Results for films with (100) faces: density of states near the Fermi level and surface energy

Calculations with PBE in VASP 6.6.1 yield the density of states near the Fermi level and surface energy for 14 films with (100) faces. These values make up the table.

```json
[
  {"crystal": "ScAg2(100)", "crystal structure": "I4/mmm", "film": "5.4 Å", "DOS within 0.2 eV of the Fermi level (states/eV per atom)": 1.119, "surface energy (J/m²)": 1.37},
  {"crystal": "NiMo(100)", "crystal structure": "P4/nmm", "film": "11.0 Å", "DOS within 0.2 eV of the Fermi level (states/eV per atom)": 0.985, "surface energy (J/m²)": 2.34},
  {"crystal": "TiNi4W(100)", "crystal structure": "C2/m", "film": "11.7 Å", "DOS within 0.2 eV of the Fermi level (states/eV per atom)": 0.950, "surface energy (J/m²)": 2.48},
  {"crystal": "FeCo(100)", "crystal structure": "C2/m", "film": "8.5 Å", "DOS within 0.2 eV of the Fermi level (states/eV per atom)": 0.924, "surface energy (J/m²)": 2.47},
  {"crystal": "Hf4ZnSi(100)", "crystal structure": "I422", "film": "13.2 Å", "DOS within 0.2 eV of the Fermi level (states/eV per atom)": 0.907, "surface energy (J/m²)": 2.15},
  {"crystal": "TaPd3(100)", "crystal structure": "I4/mmm", "film": "7.9 Å", "DOS within 0.2 eV of the Fermi level (states/eV per atom)": 0.837, "surface energy (J/m²)": 2.07},
  {"crystal": "Nb2AsP(100)", "crystal structure": "Imm2", "film": "5.1 Å", "DOS within 0.2 eV of the Fermi level (states/eV per atom)": 0.813, "surface energy (J/m²)": 2.37},
  {"crystal": "BaNiS2(100)", "crystal structure": "P4/nmm", "film": "6.6 Å", "DOS within 0.2 eV of the Fermi level (states/eV per atom)": 0.767, "surface energy (J/m²)": 0.62},
  {"crystal": "NbGa3(100)", "crystal structure": "I4/mmm", "film": "5.7 Å", "DOS within 0.2 eV of the Fermi level (states/eV per atom)": 0.751, "surface energy (J/m²)": 1.53},
  {"crystal": "MgMnGe(100)", "crystal structure": "P4/nmm", "film": "3.9 Å", "DOS within 0.2 eV of the Fermi level (states/eV per atom)": 0.710, "surface energy (J/m²)": 1.22},
  {"crystal": "W3Si4Ge2(100)", "crystal structure": "Fmm2", "film": "6.9 Å", "DOS within 0.2 eV of the Fermi level (states/eV per atom)": 0.622, "surface energy (J/m²)": 2.00},
  {"crystal": "WAs2(100)", "crystal structure": "C2/m", "film": "12.0 Å", "DOS within 0.2 eV of the Fermi level (states/eV per atom)": 0.593, "surface energy (J/m²)": 1.09},
  {"crystal": "InPd2Sb(100)", "crystal structure": "Pmma", "film": "7.9 Å", "DOS within 0.2 eV of the Fermi level (states/eV per atom)": 0.453, "surface energy (J/m²)": 0.50},
  {"crystal": "Li2NiAuO4(100)", "crystal structure": "I-4m2", "film": "6.5 Å", "DOS within 0.2 eV of the Fermi level (states/eV per atom)": 0.330, "surface energy (J/m²)": 0.28}
]
```

The density of states near the Fermi level and the surface energy mostly rise together in this table. Compare ScAg2(100) with Nb2AsP(100). The density of states near the Fermi level is 1.119 states/eV per atom for ScAg2(100) and 0.813 states/eV per atom for Nb2AsP(100). The surface energy, however, is 1.37 J/m² for ScAg2(100) and 2.37 J/m² for Nb2AsP(100), so it is lower for ScAg2(100).